For 9 films that contain zirconium, the work function and density of states near the Fermi level were calculated with r2SCAN+SOC, using the unnamed plane-wave code. The results are given in the following table. The crystal structures had been relaxed beforehand with a different method, PBEsol.

```
crystal,crystal structure,film,work function (eV),DOS within 0.2 eV of the Fermi level (states/eV per atom)
Zr3C2N(10-10),P6_322,14.6 Å,3.4,0.36
ZrC(110),–,"8 Å, Zr at the surface",3.5,0.39
ZrTiN(100),Cmmm,3.5 Å,3.8,0.77
ZrPtGe2(010),Pmn2_1,18.6 Å,3.8,0.40
ZrTaCu(100),I4mm,4.3 Å,3.9,1.21
ZrHf2C3(10-10),P-3m1,8.5 Å,3.9,0.60
Zr3Hf2N5(100),C2/m,13.9 Å,3.9,0.29
ZrHf2MoPb2(001),Immm,7.6 Å,4.1,0.54
Zr4HfSe10(0001),R-3m,15.0 Å,4.9,0.17
```

The density of states near the Fermi level ranges from 0.17 states/eV per atom for Zr4HfSe10(0001) to 1.21 states/eV per atom for ZrTaCu(100). The values of the density of states near the Fermi level and of the work function appear unrelated in this table.